The following volume per atom, band gap and density values were obtained from VASP calculations with PBEsol. The set comprised 8 crystals of space group Amm2.

| crystal | volume per atom (Å³) | band gap (eV) | density (g/cm³) |
|---|---|---|---|
| SnH5CBr3N2 | 17.358 | 0.76 | 3.216 |
| Mg3ZnSeS3 | 17.687 | 0.90 | 3.678 |
| AlIn3As3P | 26.083 | 0.34 | 4.991 |
| KScHf2O6 | 13.541 | 3.45 | 6.585 |
| Zn3Ga2Cd3 | 18.016 | 0.00 | 7.752 |
| PdRu3Si4 | 13.205 | 0.00 | 8.205 |
| La3GaIn2Pt3 | 22.486 | 0.00 | 10.678 |
| Co3Cu3Bi2 | 14.729 | 0.00 | 11.068 |

In most cases, the crystals with the higher density showed the smaller band gap. Against the tendency, KScHf2O6 shows a higher density than SnH5CBr3N2 (6.585 g/cm³ vs. 3.216 g/cm³), while its band gap is larger (3.45 eV vs. 0.76 eV).